# Crystals that contain arsenic and their mean nearest-neighbour distance and formation energy

I ran MACE-MPA-0 calculations in MACE 0.3.16 for 14 crystals that contain arsenic. The table gives their mean nearest-neighbour distance and formation energy. Unlike the other columns, the mean atomic mass is fixed by the formula.

| crystal | structure | mean atomic mass (u) | mean nearest-neighbour distance (Å) | formation energy (eV/atom) |
|---|---|---|---|---|
| GaInAs2 | Aem2 | 84 | 2.541 | -0.284 |
| In8SbAsP6 | Cm | 81 | 2.602 | -0.202 |
| AlGa2Sb2As | Cm | 81 | 2.575 | -0.218 |
| In5AsP2N2 | I-4m2 | 74 | 2.382 | 0.005 |
| Ga6As5P | P3m1 | 69 | 2.459 | -0.360 |
| CaFe2As2 | I4/mmm | 60 | 2.461 | -0.529 |
| Ta4Sb3AsO16 | P2 | 59 | 1.952 | -2.394 |
| Li4Fe4BiAs3 | P4mm | 57 | 2.517 | -0.316 |
| Al12BiSb4AsP6 | Cm | 53 | 2.446 | -0.329 |
| BaCaLuAsO6 | P4/nmm | 52 | 2.076 | -2.744 |
| Cs2Al2As2O7 | Imm2 | 45 | 1.997 | -2.272 |
| B4SbAsP2 | Cm | 38 | 2.028 | 0.000 |
| Al3AsP2 | Cc | 36 | 2.390 | -0.585 |
| Al4AsPO3 | P-6m2 | 29 | 2.214 | -1.147 |

Crystals with a larger mean nearest-neighbour distance mostly have a higher mean atomic mass as well. It is a tendency, not a strict rule. Compare Al3AsP2 with Ta4Sb3AsO16. Al3AsP2 has the larger mean nearest-neighbour distance of the two, 2.390 Å against 1.952 Å. Its mean atomic mass is still lower, 36 u against 59 u.